For 18 crystals that contain silicon, the maximum zone-centre phonon frequency without LO shift, volume per atom and Young's modulus below were calculated with SevenNet-0 using SevenNet. The formula, not the calculation, gives the mean atomic mass.

```
crystal     structure  max. phonon at Γ, no LO shift (cm⁻¹)  volume per atom (Å³)  Young's modulus (GPa)  mean atomic mass (u)
Zn2SiO4          Pbam                                770.36                  9.52                  143.3                  31.8
HfSi2GeO8        C2/m                                867.20                  9.54                  336.8                  36.3
HfNbSi2O8         I-4                                796.69                  9.85                  230.5                  38.0
Zn4SiSnO8        C2/m                                641.49                 11.16                  149.8                  38.3
HfSiSn2O8        Cmm2                                789.89                 11.37                  262.4                  47.7
Fe4Si3Sn           R3                                368.14                 12.56                  124.3                  53.3
VMoSi4           C2/m                                353.07                 13.26                  192.8                  43.2
CoNi4Si10        R-3m                                353.09                 13.28                   58.0                  38.3
Ag2SiF6         Fm-3m                                684.49                 13.64                   16.3                  39.8
Ni3PdSiGe3         Pm                                349.96                 14.01                   83.5                  66.1
Ir4Si3Ge       Pmc2_1                                346.32                 14.93                   79.2                 115.7
ZrCo2Si6       I4/mmm                                381.29                 15.03                  126.4                  42.0
TaNbSi4          Pmma                                348.05                 15.05                  126.8                  64.4
PdPtSiGe       Pmc2_1                                325.94                 16.03                   38.7                 100.6
Si3Ge2SnC2         Pm                                695.91                 16.57                   98.5                  46.5
Si9Ge             R3m                                411.15                 20.68                  117.5                  32.5
Ca2Hg3Si         R-3m                                183.34                 24.31                   26.0                 118.3
Si5Sn3            R3m                                414.14                 25.53                   52.6                  62.1
```

Of these crystals, HfSi2GeO8 has the highest Young's modulus, at 336.8 GPa, and Ag2SiF6 the lowest Young's modulus, at 16.3 GPa. The volume per atom mostly falls as the Young's modulus rises, being smaller in crystals whose Young's modulus is higher. The tendency fails for Si9Ge compared with Ag2SiF6: Young's modulus 117.5 GPa against 16.3 GPa, yet volume per atom 20.68 Å³ against 13.64 Å³, so its volume per atom is larger despite its higher Young's modulus.